### Data: density and band gap of crystals that contain zinc

Below are density and band gap for 9 crystals that contain zinc. The values were computed with MS-B86bl, using VASP 6.6.1.

```
crystal      structure  density (g/cm³)  band gap (eV)
ZnSiP2           I-42d             3.37            1.6
ZnSiAsP     I2_12_12_1             4.06            1.4
ZnSiAs2          I-42d             4.64            1.4
TiZnO3             R-3             5.04            3.3
Zn2Si     antifluorite             5.23            0.0
ZnO           P4_2/mnm             5.26            0.9
Zn3Te2Se          Imm2             5.46            1.3
Zn2Sn     antifluorite             6.40            0.0
ZrZnNi4          F-43m             8.58            0.0
```

As a tendency, band gap is smaller in crystals whose density is higher. The tendency does not hold for TiZnO3 and ZnSiAsP. Although the density of TiZnO3 (5.04 g/cm³) is higher than that of ZnSiAsP (4.06 g/cm³), its band gap (3.3 eV) is larger than that of ZnSiAsP (1.4 eV). The 4 crystals that contain silicon have a mean density of 4.33 g/cm³, the others one of 6.15 g/cm³. Density ranges from 3.37 g/cm³ for ZnSiP2 to 8.58 g/cm³ for ZrZnNi4.